For 9 crystals of space group C222, the density and mean nearest-neighbour distance were calculated with LDA, using SIESTA. The results are given in the following table.

```json
[
  {"crystal": "Ti2VMoSi8", "density (g/cm³)": 5.0, "mean nearest-neighbour distance (Å)": 2.48},
  {"crystal": "ZrHf2NbO8", "density (g/cm³)": 6.9, "mean nearest-neighbour distance (Å)": 2.02},
  {"crystal": "Ti8CN3", "density (g/cm³)": 4.9, "mean nearest-neighbour distance (Å)": 2.03},
  {"crystal": "ZrSi2O6", "density (g/cm³)": 2.7, "mean nearest-neighbour distance (Å)": 1.65},
  {"crystal": "TiSi2O6", "density (g/cm³)": 2.4, "mean nearest-neighbour distance (Å)": 1.63},
  {"crystal": "HfSi2O6", "density (g/cm³)": 3.7, "mean nearest-neighbour distance (Å)": 1.65},
  {"crystal": "Al4Ni2W3", "density (g/cm³)": 10.5, "mean nearest-neighbour distance (Å)": 2.51},
  {"crystal": "Zr2HfTiO8", "density (g/cm³)": 5.7, "mean nearest-neighbour distance (Å)": 1.99},
  {"crystal": "Ti3MoSi8", "density (g/cm³)": 4.8, "mean nearest-neighbour distance (Å)": 2.50}
]
```

Of all entries, Al4Ni2W3 has the largest mean nearest-neighbour distance (2.51 Å) and TiSi2O6 the smallest (1.63 Å). The data show that a larger mean nearest-neighbour distance is usually found alongside a higher density. An exception is found in ZrHf2NbO8 and Ti3MoSi8: the density of ZrHf2NbO8 is higher (6.9 g/cm³ against 4.8 g/cm³), but its mean nearest-neighbour distance of 2.02 Å is smaller than the 2.50 Å of Ti3MoSi8.

As a rule, LDA gives somewhat small volumes and hence somewhat high densities.